The table lists the substitution energy and distance to the site's neighbours of 7 point defects in crystals that contain copper, calculated with r2SCAN in the unnamed plane-wave code.

```
crystal	crystal structure	defect	substitution energy (eV)	mean distance to neighbours (Å)
Ga4InCu3O8	Pmm2	Si-doped, cell of 32 atoms	-1.292	1.8233
ZnCu2GeTe4	I-4	Ga-doped, cell of 40 atoms	-0.985	2.6378
Cu2GeO4	I4_1/amd	F-doped, cell of 28 atoms	-0.383	2.1077
Cu3Sn	P6_3/mmc	Ge-doped, cell of 24 atoms	0.115	2.6487
CuSn	NiAs type	Ag-doped, cell of 32 atoms	0.352	2.7543
CdCuAgSiS4	I-4	Tl-doped, cell of 32 atoms	1.326	2.7578
BaScCuSe3	Cmcm	I-doped, cell of 36 atoms	1.749	2.8730
```

The distance to the site's neighbours ranges from 1.8233 Å for Si-doped Ga4InCu3O8 to 2.8730 Å for I-doped BaScCuSe3. Crystals with a higher substitution energy mostly have a larger distance to the site's neighbours. F-doped Cu2GeO4 and Ga-doped ZnCu2GeTe4 go against it. Although the substitution energy of F-doped Cu2GeO4 (-0.383 eV) is higher than that of Ga-doped ZnCu2GeTe4 (-0.985 eV), its distance to the site's neighbours (2.1077 Å) is smaller than the 2.6378 Å of Ga-doped ZnCu2GeTe4. Neutral defects only, with energies for exchange of atoms with the pure elements.